For 17 crystals that contain caesium, the band gap and static permittivity were calculated with PBE using Quantum ESPRESSO, and the results are given below.

```json
[
  {"crystal": "CsBr", "structure": "CsCl type", "band gap (eV)": 4.3, "static relative permittivity": 9.6},
  {"crystal": "CsClO4", "structure": "F-43m", "band gap (eV)": 5.3, "static relative permittivity": 5.9},
  {"crystal": "CsBr", "structure": "rock salt", "band gap (eV)": 4.3, "static relative permittivity": 6.2},
  {"crystal": "CsAu", "structure": "CsCl type", "band gap (eV)": 1.1, "static relative permittivity": 10.7},
  {"crystal": "CsKI2", "structure": "P-3m1", "band gap (eV)": 3.8, "static relative permittivity": 6.1},
  {"crystal": "Cs2HfF6", "structure": "P-3m1", "band gap (eV)": 7.2, "static relative permittivity": 9.6},
  {"crystal": "Cs2ScAgCl6", "structure": "Fm-3m", "band gap (eV)": 3.3, "static relative permittivity": 11.8},
  {"crystal": "Cs2YAgCl6", "structure": "Fm-3m", "band gap (eV)": 3.7, "static relative permittivity": 12.5},
  {"crystal": "Cs2S", "structure": "antifluorite", "band gap (eV)": 2.0, "static relative permittivity": 7.7},
  {"crystal": "Cs2AgBiCl6", "structure": "Fm-3m", "band gap (eV)": 1.8, "static relative permittivity": 15.2},
  {"crystal": "Cs2PdCl6", "structure": "Fm-3m", "band gap (eV)": 1.4, "static relative permittivity": 6.2},
  {"crystal": "CsNaCl2", "structure": "R-3m", "band gap (eV)": 4.6, "static relative permittivity": 7.6},
  {"crystal": "CsK3Br4", "structure": "Im-3m", "band gap (eV)": 3.8, "static relative permittivity": 15.5},
  {"crystal": "Cs2Na2TeS", "structure": "P2_1/m", "band gap (eV)": 2.1, "static relative permittivity": 10.2},
  {"crystal": "CsCl", "structure": "CsCl type", "band gap (eV)": 5.0, "static relative permittivity": 10.1},
  {"crystal": "CsCu3S2", "structure": "P-3m1", "band gap (eV)": 1.7, "static relative permittivity": 7.2},
  {"crystal": "CsKGaAgF6", "structure": "F-43m", "band gap (eV)": 2.5, "static relative permittivity": 19.1}
]
```

In this table, band gap and static permittivity show no clear relation.

These calculations do not show whether all of these crystals can be made, and some exist only on paper.